Calculated formation energy and volume per atom are given for 10 crystals that contain indium, using PBEsol as implemented in VASP 6.6.1. The formula alone determines the mean atomic mass listed in the table.

| crystal | structure | mean atomic mass (u) | formation energy (eV/atom) | volume per atom (Å³) |
|---|---|---|---|---|
| Sr2InPO6 | P4/mmm | 41.7 | -2.2174 | 12.2 |
| YInBN3 | C2/m | 42.8 | -0.2086 | 12.3 |
| CaAlIn | P-4m2 | 60.6 | -0.3542 | 23.5 |
| Al2In3As4N | R3m | 71.2 | -0.1355 | 23.3 |
| In4As3N | Pm-3m | 87.3 | 0.2649 | 20.4 |
| GaIn5Sb3P3 | Pm | 91.8 | -0.0932 | 28.8 |
| AlGa3InSb5 | R3m | 96.0 | -0.0901 | 29.9 |
| In6O | R-3m | 100.7 | -0.1256 | 30.4 |
| In2Cd5Ag | I4/mmm | 112.4 | 0.0280 | 21.2 |
| In2Bi3Sb | P-6m2 | 163.1 | 0.0390 | 29.2 |

Formation energies range from -2.2174 eV/atom for Sr2InPO6 to 0.2649 eV/atom for In4As3N. In general, formation energy and mean atomic mass rise together in this set. For In4As3N and In6O, the trend is reversed: 0.2649 eV/atom against -0.1256 eV/atom in formation energy, but 87.3 u against 100.7 u in mean atomic mass, so the mean atomic mass of In4As3N is lower.